This table holds calculated values of elastic constant C33 and effective electron mass for 11 crystals of space group P-6m2. The calculations used PBE and were run in CP2K 2026.2.

```
crystal    C33 (GPa)  electron mass (mₑ)
Tl3I2Br           29               0.270
Tl3BrCl2          32               0.301
Y2Te2Se          113               0.930
Ca3Se2S          115               0.542
Y2Te2S           122               0.819
Y2Te2O           164               0.475
LaScIn2O6        173               0.244
CaZnO2           185               0.193
BaCaO2           216               0.627
SrCaO2           252               0.745
LaScO3           337               0.499
```

No crystal in the table exceeds the elastic constant C33 of LaScO3, and none falls below that of Tl3I2Br. We find no clear link between the elastic constant C33 and the effective electron mass for this set of crystals. The elastic constant C33 decreases throughout the series Y2Te2O 164 GPa, Y2Te2S 122 GPa, Y2Te2Se 113 GPa, in which only one element changes down a group. Y2Te2Se and Ca3Se2S nearly match in elastic constant C33 (113 GPa and 115 GPa). In effective electron mass they are clearly apart, with 0.930 mₑ for Y2Te2Se and 0.542 mₑ for Ca3Se2S.